## Computed minimum direct gap and lattice parameter a for crystals of space group R-3c

Calculated values of the minimum direct gap and lattice parameter a for 9 crystals of space group R-3c are summarized below. The calculations used WC as implemented in SIESTA. The mean atomic mass in the table is not a result of the calculations but follows directly from the formula.

\begin{tabular}{lrrr}
\hline
crystal & mean atomic mass (u) & minimum direct gap (eV) & a (Å) \\
\hline
LuBO3 & 47 & 5.4 & 4.9110 \\
LaGaO3 & 51 & 3.6 & 5.5522 \\
MgCO3 & 17 & 5.5 & 4.6744 \\
LiTaO3 & 47 & 3.3 & 5.2113 \\
LiBiO3 & 53 & 0.3 & 5.5183 \\
LaAlO3 & 43 & 3.8 & 5.3639 \\
ScAlO3 & 24 & 4.0 & 5.1302 \\
CaCO3 & 20 & 5.0 & 4.9863 \\
Y2O3 & 45 & 4.5 & 5.7725 \\
\hline
\end{tabular}

In general, the mean atomic mass is lower where the minimum direct gap is larger, with some exceptions. An example that departs from the trend is LuBO3. Its minimum direct gap of 5.4 eV lies above the 4.0 eV of ScAlO3, yet its mean atomic mass is higher: 47 u against 24 u. The values of the minimum direct gap span a range between LiBiO3, at 0.3 eV, and MgCO3, at 5.5 eV.